# Results for crystals that contain gold: Debye temperature and longitudinal speed of sound

The table lists the Debye temperature and longitudinal speed of sound of 13 crystals that contain gold, as calculated with SevenNet-l3i5 in SevenNet 0.13.0.

```
crystal                elastic Debye temperature (K)  longitudinal speed of sound (km/s)
InAg3Au (R3m)                                  105.6                               2.821
AgAu2Sb (P-6m2)                                 92.9                               2.771
LaScAu2O4 (C2/m)                               235.1                               4.226
InCuAu (Cmcm)                                  140.8                               3.127
Al7GaAu4 (P-43m)                               194.0                               3.940
LaGaAu2O4 (C2/m)                               232.7                               3.965
Ni3Ag2AuSn2 (Pmm2)                             193.4                               3.819
InAuTeSe (P3m1)                                104.6                               2.790
Ca4AgAuO6 (C2/m)                               373.1                               4.968
AlInAu (half-Heusler)                          129.9                               3.340
AlGaAu (half-Heusler)                          135.9                               3.379
Cu2AgAuSn4 (P3m1)                              161.0                               3.183
Al5Ga3Au4 (P-43m)                              154.3                               3.543
```

The Debye temperature broadly follows the longitudinal speed of sound: where the longitudinal speed of sound is higher, the Debye temperature is mostly higher too. The tendency does not hold for every pair. For AlInAu, the longitudinal speed of sound is higher than for InCuAu (3.340 km/s and 3.127 km/s), but the Debye temperature is lower (129.9 K and 140.8 K). The Debye temperature ranges from 92.9 K for AgAu2Sb to 373.1 K for Ca4AgAuO6. Among the crystals listed, 3 contain oxygen. Their mean Debye temperature is 280.3 K, compared with 141.2 K for the rest.